## Titanium vacancies: density of states near the Fermi level and defect formation energy

The table lists density of states near the Fermi level and defect formation energy for 10 titanium vacancies, all calculated with PBE in VASP 6.6.1.

| crystal | crystal structure | defect | DOS within 0.4 eV of the Fermi level (states/eV per atom) | defect formation energy (eV) |
|---|---|---|---|---|
| TiMo3N4 | P-6m2 | Ti vacancy, +1.5% biaxial strain in the (0001) plane, cell of 31 atoms | 0.4 | 3.0 |
| Ti5TlSe8 | C2/m | Ti vacancy (site 2 of 3), cell of 27 atoms | 0.6 | 2.2 |
| TiSe | Pnma | Ti vacancy, cell of 31 atoms | 0.7 | 1.0 |
| TiTa3C4 | Pm-3m | Ti vacancy, cell of 31 atoms | 0.3 | 4.9 |
| TiNb2CN2 | I4mm | Ti vacancy, cell of 29 atoms | 0.4 | 2.8 |
| TiTaAlC | P6_3mc | Ti vacancy, cell of 31 atoms | 0.4 | 4.8 |
| TiFe | CsCl type | Ti vacancy, cell of 31 atoms | 0.5 | 3.8 |
| ScTiN2 | Pmmn | Ti vacancy, cell of 31 atoms | 0.2 | 4.4 |
| Zr3TiN4 | P4/mmm | Ti vacancy, +0.75% biaxial strain in the (001) plane, cell of 31 atoms | 0.3 | 2.2 |
| Ti4Si3Ge | Cmmm | Ti vacancy (site 2 of 5), cell of 31 atoms | 0.7 | 1.4 |

For the 4 crystals that contain nitrogen, the mean density of states near the Fermi level comes to 0.3 states/eV per atom. The other crystals give a mean of 0.5 states/eV per atom. As a rule, a higher density of states near the Fermi level goes with a lower defect formation energy in this table. The Ti vacancy in TiFe runs against this: its density of states near the Fermi level is higher than that of the Ti vacancy in Zr3TiN4 (0.5 states/eV per atom against 0.3 states/eV per atom), yet its defect formation energy, 3.8 eV, is higher than the 2.2 eV of the Ti vacancy in Zr3TiN4.